Table of minimum optical phonon frequency and volume per atom for crystals that contain aluminium

Calculated minimum optical phonon frequency and volume per atom of 11 crystals that contain aluminium. Method PBEsol, program VASP 6.6.1.

```
crystal	structure	min. optical phonon at Γ (cm⁻¹)	volume per atom (Å³)
CaAlSiH	P3m1	182.40	16.8
Al3CoCu	P3m1	179.80	13.8
AlWCN	P3m1	140.88	11.8
Al3Cu2Ir	P4/mmm	100.56	13.1
LuAl3N4	P3m1	77.35	11.8
Hf2AlN	P6_3/mmc	58.98	15.4
Al3Ga2Sb2As3	R3m	36.96	25.3
Al3Bi2As	P3m1	28.73	28.8
Al5Co3	Im-3m	-69.16	12.2
YAl2InO6	R32	-99.03	10.0
InAlN2	P-6m2	-325.90	12.6
```

Between volume per atom and minimum optical phonon frequency there is no clear trend in these data. The phonon frequencies include negative values. These mark imaginary modes, so the structure is not stable in this form.